The degree of spin polarisation near the Fermi level and density of states near the Fermi level of 6 crystals of space group P-3m1 were computed with PySCF, using LDA, and are shown in the following table. We took the crystal structures from an earlier relaxation with PBEsol. The mean atomic mass is given by the formula of each crystal and was not computed.

```
crystal   degree of spin polarisation (%)  mean atomic mass (u)  DOS within 0.2 eV of the Fermi level (states/eV per atom)
NiPd                                 75.4                    83                                                       1.95
Sm2TeS2                              74.8                    98                                                       1.74
FePd                                 69.1                    81                                                       1.04
Zn2Cr3Au                             28.7                    81                                                       0.81
Mn3Zn2Au                             52.6                    82                                                       0.73
Zn2Fe3Au                             45.2                    83                                                       0.63
```

If one sorts the crystals by degree of spin polarisation near the Fermi level, the density of states near the Fermi level mostly increases along with it: a higher degree of spin polarisation near the Fermi level tends to come with a higher density of states near the Fermi level. The tendency does not hold for Mn3Zn2Au and Zn2Cr3Au. With 52.6 % against 28.7 %, Mn3Zn2Au has the higher degree of spin polarisation near the Fermi level, but with 0.73 states/eV per atom against 0.81 states/eV per atom, its density of states near the Fermi level is lower.